The table below lists the volume per atom, density of states near the Fermi level and density of 8 crystals of space group R3m, calculated with PBEsol in Quantum ESPRESSO 7.5. The column for mean atomic mass is computed from the formula of each crystal and is independent of the method used.

| crystal | volume per atom (Å³) | mean atomic mass (u) | DOS within 0.2 eV of the Fermi level (states/eV per atom) | density (g/cm³) |
|---|---|---|---|---|
| Mo3N2 | 11.0 | 63.17 | 0.514 | 9.57 |
| HfNb2VC4 | 10.7 | 57.91 | 0.404 | 8.96 |
| HfTiNb2C4 | 11.0 | 57.53 | 0.305 | 8.66 |
| CoNiSi2Ge2 | 13.7 | 53.18 | 0.204 | 6.44 |
| GaBSb2 | 22.9 | 81.01 | 0.064 | 5.87 |
| In5Sb3As2 | 32.0 | 108.92 | 0.047 | 5.66 |
| In2SbP | 29.7 | 95.59 | 0.051 | 5.34 |
| AlBSbAs | 20.5 | 58.62 | 0.249 | 4.74 |

At the two ends of the range in density of states near the Fermi level are In5Sb3As2, with 0.047 states/eV per atom, and Mo3N2, with 0.514 states/eV per atom. Crystals with a higher density of states near the Fermi level tend to have a smaller volume per atom, although the relation is not strict. Not every pair follows the trend, however. Mo3N2 has a higher density of states near the Fermi level than HfNb2VC4, with 0.514 states/eV per atom compared with 0.404 states/eV per atom, but its volume per atom of 11.0 Å³ is larger than the 10.7 Å³ of HfNb2VC4.